For this table I ran UPET with PET-OMAD-S on 16 crystals that contain palladium and took their formation energy and volume per atom from the output. The mean atomic mass I list is simply worked out from the formula of each crystal.

```json
[
  {"crystal": "PdPtTe2", "structure": "P2_1/m", "formation energy (eV/atom)": -0.28, "volume per atom (Å³)": 22.2, "mean atomic mass (u)": 139.18},
  {"crystal": "AuPdSn8", "structure": "P2/c", "formation energy (eV/atom)": -0.20, "volume per atom (Å³)": 24.1, "mean atomic mass (u)": 125.31},
  {"crystal": "PdSnTe2", "structure": "P2_1/m", "formation energy (eV/atom)": -0.24, "volume per atom (Å³)": 27.0, "mean atomic mass (u)": 120.08},
  {"crystal": "Cd3Pd3Sb2", "structure": "Pm", "formation energy (eV/atom)": -0.27, "volume per atom (Å³)": 19.2, "mean atomic mass (u)": 112.50},
  {"crystal": "InPd2Sb", "structure": "Pmn2_1", "formation energy (eV/atom)": -0.49, "volume per atom (Å³)": 18.9, "mean atomic mass (u)": 112.36},
  {"crystal": "CaZrPd2Pb", "structure": "Cmmm", "formation energy (eV/atom)": -0.60, "volume per atom (Å³)": 20.6, "mean atomic mass (u)": 110.27},
  {"crystal": "InPd2", "structure": "Pnma", "formation energy (eV/atom)": -0.53, "volume per atom (Å³)": 16.2, "mean atomic mass (u)": 109.22},
  {"crystal": "Y4Pd4SiBi", "structure": "P4/m", "formation energy (eV/atom)": -0.87, "volume per atom (Å³)": 21.0, "mean atomic mass (u)": 101.84},
  {"crystal": "Cs2PdBr4", "structure": "P4/mmm", "formation energy (eV/atom)": -1.32, "volume per atom (Å³)": 40.6, "mean atomic mass (u)": 98.84},
  {"crystal": "LiPd2Sn", "structure": "Heusler", "formation energy (eV/atom)": -0.67, "volume per atom (Å³)": 15.2, "mean atomic mass (u)": 84.62},
  {"crystal": "Pd4SiGe3", "structure": "R3", "formation energy (eV/atom)": -0.43, "volume per atom (Å³)": 15.0, "mean atomic mass (u)": 83.96},
  {"crystal": "Ti4PdPt3Si4", "structure": "P-43m", "formation energy (eV/atom)": -0.91, "volume per atom (Å³)": 16.5, "mean atomic mass (u)": 82.96},
  {"crystal": "ZrPdSi", "structure": "half-Heusler", "formation energy (eV/atom)": -0.81, "volume per atom (Å³)": 18.3, "mean atomic mass (u)": 75.24},
  {"crystal": "Al2Pd3", "structure": "I4/mmm", "formation energy (eV/atom)": -0.85, "volume per atom (Å³)": 14.1, "mean atomic mass (u)": 74.64},
  {"crystal": "Zr2PdPtSi4", "structure": "Pm", "formation energy (eV/atom)": -0.77, "volume per atom (Å³)": 15.4, "mean atomic mass (u)": 74.54},
  {"crystal": "TiPd2PtSi4", "structure": "Pm", "formation energy (eV/atom)": -0.58, "volume per atom (Å³)": 14.8, "mean atomic mass (u)": 71.02}
]
```

I get the highest formation energy for AuPdSn8 (−0.20 eV/atom) and the lowest formation energy for Cs2PdBr4 (−1.32 eV/atom). There is a loose tendency for crystals with a higher mean atomic mass to have a higher formation energy too. I'd point out Cs2PdBr4 and TiPd2PtSi4 as a counterexample. Cs2PdBr4 has a mean atomic mass of 98.84 u and TiPd2PtSi4 one of 71.02 u, while their formation energies are −1.32 eV/atom and −0.58 eV/atom, so the formation energy of Cs2PdBr4 is lower. Split by whether they contain tin, the crystals give mean formation energies of −0.37 eV/atom (those 3) and −0.67 eV/atom (the rest).

These results don't show which of the crystals can be made. Some of them exist only on paper.